Below are 15 point defects in crystals that contain molybdenum with their distance to the site's neighbours and change in volume per atom. The values come from optB88-vdW calculations run in CP2K.

```
crystal	crystal structure	defect	mean distance to neighbours (Å)	change in volume (%)
TaWMo2Si8	Pmmm	12.5% In	2.822	6.108
WMoS4	Pmmn	25% Al	2.422	0.823
Ta2WMoSi8	Cmm2	25% Nb	2.682	0.080
MoTeSe	P-6m2	12.5% As, −0.75% biaxial strain in the (0001) plane	2.557	-1.310
NbMoSe4	P-6m2	25% Sb	2.888	3.622
Mo2SeS3	P3m1	P-doped, cell of 24 atoms	2.429	-1.229
TaMoS4	P-6m2	25% As	2.810	1.534
WMo3Se3S5	Pm	As-doped, cell of 24 atoms	2.574	0.118
ReWMo2S8	Imm2	6.25% N	2.029	-1.347
MoS2	P6_3/mmc	12.5% Nb, +1% biaxial strain in the (0001) plane	2.449	-1.012
W3MoTe2Se6	Pmm2	I-doped, cell of 24 atoms	2.807	-0.306
NbMoS4	P-6m2	Re-doped, +3% biaxial strain in the (0001) plane, cell of 24 atoms	2.432	-0.835
ReWMo2Se8	Imm2	6.25% P	2.434	-1.927
Mg2MoN2Cl	P-6m2	W-doped, cell of 24 atoms	2.202	-0.331
WMoTeSe3	Cm	Sb-doped, cell of 24 atoms	2.803	1.240
```

TaWMo2Si8 with 12.5% In has the largest change in volume per atom in the table, 6.108 %. The smallest change in volume per atom belongs to ReWMo2Se8 with 6.25% P, at −1.927 %. Crystals with a larger distance to the site's neighbours tend to have a larger change in volume per atom as well. Compare MoTeSe with 12.5% As with WMoS4 with 25% Al. With 2.557 Å against 2.422 Å, MoTeSe with 12.5% As has the larger distance to the site's neighbours. Its change in volume per atom, however, is smaller, at −1.310 % against 0.823 %. Taken as a group, the 3 crystals that contain tantalum have a mean change in volume per atom of 2.574 %. The remaining crystals have a mean of −0.208 %.